**Crystals of space group R-3m compared by densities of states near the Fermi level**

This section collects densities of states near the Fermi level for 8 crystals of space group R-3m. The values are results of PBE+U calculations carried out with VASP. Before these calculations, all structures were relaxed with PBEsol. The mean atomic mass requires no calculation of the crystal. It is obtained from the formula alone.

| crystal | mean atomic mass (u) | DOS within 0.2 eV of the Fermi level (states/eV per atom) |
|---|---|---|
| GaTlSe2 | 108.0 | 0.085 |
| Cd2SeO | 79.9 | 0.158 |
| InAg3O2 | 78.4 | 0.142 |
| InCu3O2 | 56.2 | 0.069 |
| Fe2SeO | 51.7 | 0.625 |
| Mn2SeO | 51.2 | 0.173 |
| Cr2SeO | 49.7 | 0.365 |
| Ti2CO | 30.9 | 0.394 |

- There is a general tendency for the density of states near the Fermi level to be lower in crystals whose mean atomic mass is higher.
- Against this trend, Cd2SeO has a higher mean atomic mass than InCu3O2 (79.9 u versus 56.2 u), and still the density of states near the Fermi level of Cd2SeO is higher: 0.158 states/eV per atom against 0.069 states/eV per atom.
- The highest density of states near the Fermi level in the table belongs to Fe2SeO, at 0.625 states/eV per atom, and the lowest to InCu3O2, at 0.069 states/eV per atom.